### Distance to the site's neighbours and change in volume per atom of point defects in crystals that contain niobium

The table below lists distance to the site's neighbours and change in volume per atom for 13 point defects in crystals that contain niobium, all calculated with PET-OMat-S in UPET.

| crystal | crystal structure | defect | mean distance to neighbours (Å) | change in volume (%) |
|---|---|---|---|---|
| TaNbN | Cm | 11.1% S | 2.347 | 3.4 |
| Nb4N5 | I4/m | 5% P | 2.397 | 3.3 |
| NbFeP | half-Heusler | 12.5% Te | 2.486 | 2.7 |
| Nb3Se4 | P6_3/m | Te-doped, cell of 42 atoms | 2.832 | 1.4 |
| Ta3Nb3Sn2 | Pmm2 | 16.7% Zr | 3.133 | 1.3 |
| TaNbAl6 | P4/mmm | Zr-doped, cell of 32 atoms | 2.868 | 1.1 |
| NbCu3S4 | P-43m | 12.5% Cl | 2.661 | 0.6 |
| NbSiAs | P4/nmm | Ta-doped, cell of 24 atoms | 2.709 | 0.0 |
| NbAl5Ni2 | I4/mmm | Fe-doped, cell of 32 atoms | 2.584 | -0.1 |
| TiNb7N8 | Pmm2 | 14.3% Ta | 2.209 | -0.2 |
| Nb2AlC | R-3m | N-doped, cell of 28 atoms | 2.178 | -0.2 |
| NbO2 | I4_1/a | V-doped, cell of 24 atoms | 2.126 | -0.5 |
| NbSi2 | P6_222 | 16.7% V | 2.674 | -2.0 |

In this table, distance to the site's neighbours and change in volume per atom don't show any clear relation.